Crystals that contain vanadium: maximum atomic spin moments

The table lists maximum atomic spin moments for 17 crystals that contain vanadium, calculated with rev-vdW-DF2 in VASP. Before these calculations, each structure was relaxed with PBE+D3(BJ). Mean atomic masses follow from the formulas, not from the calculations. These calculations do not show whether all of these crystals can be made. Some exist only on paper.

| crystal | max. spin moment of an atom (μB) | mean atomic mass (u) |
|---|---|---|
| VReSe4 (P-6m2) | 0.250 | 92.2 |
| VSe2 (CdI2 type) | 0.263 | 69.6 |
| VReSeS3 (P3m1) | 0.438 | 68.7 |
| VCrS4 (P-6m2) | 0.467 | 38.5 |
| VMoSe4 (P2_1/m) | 0.534 | 77.1 |
| VW3S8 (P-6m2) | 0.625 | 71.6 |
| VS2 (P6_3/mmc) | 0.671 | 38.4 |
| VWSe2S2 (P3m1) | 0.697 | 76.1 |
| VMoSeS3 (P3m1) | 0.699 | 53.7 |
| NbVW2S8 (P3m1) | 0.720 | 64.0 |
| VSeS (P-6m2) | 0.729 | 54.0 |
| VMoSe4 (P-6m2) | 0.792 | 77.1 |
| VSnSe4 (P2/m) | 0.896 | 80.9 |
| VSnTe4 (P2/m) | 0.985 | 113.3 |
| VSnS4 (P-3m1) | 1.084 | 49.6 |
| VSnSe2S2 (P3m1) | 1.123 | 65.3 |
| VSn2Se6 (P-3m1) | 1.406 | 84.7 |

No clear link between mean atomic mass and maximum atomic spin moment appears in these data. Averaged over the 5 crystals that contain tin, the maximum atomic spin moment is 1.099 μB. Over the others it is 0.574 μB. Of all entries, VSn2Se6 has the largest maximum atomic spin moment and VReSe4 the smallest maximum atomic spin moment, at 1.406 μB and 0.250 μB.